# Electron affinity and surface energy of films that contain indium

The table lists the electron affinity and surface energy of 10 films that contain indium. The values were calculated with r2SCAN in the unnamed code.

```
crystal          crystal structure    film  electron affinity (eV)  surface energy (J/m²)
Sc2InN3(010)                  Immm   6.9 Å                   2.584                  1.181
InAg2BS4(100)                  I-4   5.5 Å                   4.284                  0.472
ScInN2(110)                 P4/mmm   6.8 Å                   3.705                  1.127
InP(110)               zinc blende   4.2 Å                   3.519                  0.587
Sc3GaIn2N6(100)               C2/m   4.8 Å                   3.986                  2.227
GaInP2(11-20)                 P3m1   6.0 Å                   4.389                  0.709
In2O3(0001)                   R-3c  12.3 Å                   4.563                  1.368
AlInP2(11-20)                 P3m1  18.0 Å                   3.819                  0.720
InGaZnO4(11-20)                R3m   4.9 Å                   4.383                  1.353
InAs(110)              zinc blende  10.9 Å                   4.138                  0.576
```

Of the crystals in the table, In2O3(0001) has the largest electron affinity, at 4.563 eV. Sc2InN3(010) has the smallest, at 2.584 eV. Knowing the surface energy of a crystal in this table says little about its electron affinity. The mean electron affinity is 3.425 eV for the 3 crystals that contain scandium. It is 4.156 eV for the rest.